Overview of crystals that contain palladium with calculated elastic constant C13 and volume per atom

We calculate the elastic constant C13 and volume per atom of 16 crystals that contain palladium with PET-OMat-S, using UPET, and collect the values in the table below.

\begin{tabular}{lrrr}
\hline
crystal & structure & C13 (GPa) & volume per atom (Å³) \\
\hline
FePdB2 & I-4m2 & 196 & 9.3 \\
Co2Pd2RuSi5 & P4mm & 155 & 12.5 \\
PdRuGe & P4/nmm & 151 & 15.5 \\
Fe5Co3Pd2 & P4/mmm & 148 & 12.4 \\
HfFePd6 & P4/mmm & 134 & 15.4 \\
Ti6PdPt & P4/mmm & 112 & 16.1 \\
PdMoSi2 & P4/mmm & 99 & 14.2 \\
Cu5Pd4Sn3 & P3m1 & 92 & 15.4 \\
Ti2AlPd2P & R3m & 91 & 17.2 \\
CuPd2Sn & P-6m2 & 90 & 18.3 \\
LaCoPdSi2 & I-4m2 & 89 & 17.4 \\
Fe2CoPd & P-6m2 & 89 & 12.6 \\
Cu2AuPdSn2 & I4mm & 81 & 18.0 \\
In3Ag2Au3Pd4 & P-3m1 & 79 & 17.8 \\
AuPdSn2 & P3m1 & 67 & 22.2 \\
Ba2Pd4Ge3P & P4mm & 54 & 21.2 \\
\hline
\end{tabular}

Ba2Pd4Ge3P marks the lower end of the elastic constant C13 values with 54 GPa, and FePdB2 the upper end with 196 GPa. Ranking the crystals by elastic constant C13 and by volume per atom gives broadly opposite orders, with a higher elastic constant C13 usually meaning a smaller volume per atom.

Counter to this tendency, the volume per atom of Ti6PdPt (16.1 Å³) is larger than that of Fe2CoPd (12.6 Å³), even though the elastic constant C13 of Ti6PdPt is higher (112 GPa vs 89 GPa). For the 4 crystals that contain iron, the mean elastic constant C13 comes to 142 GPa. The remaining crystals average 97 GPa. CuPd2Sn and Fe2CoPd have nearly the same elastic constant C13 (90 GPa and 89 GPa) but clearly different values of the volume per atom (18.3 Å³ and 12.6 Å³).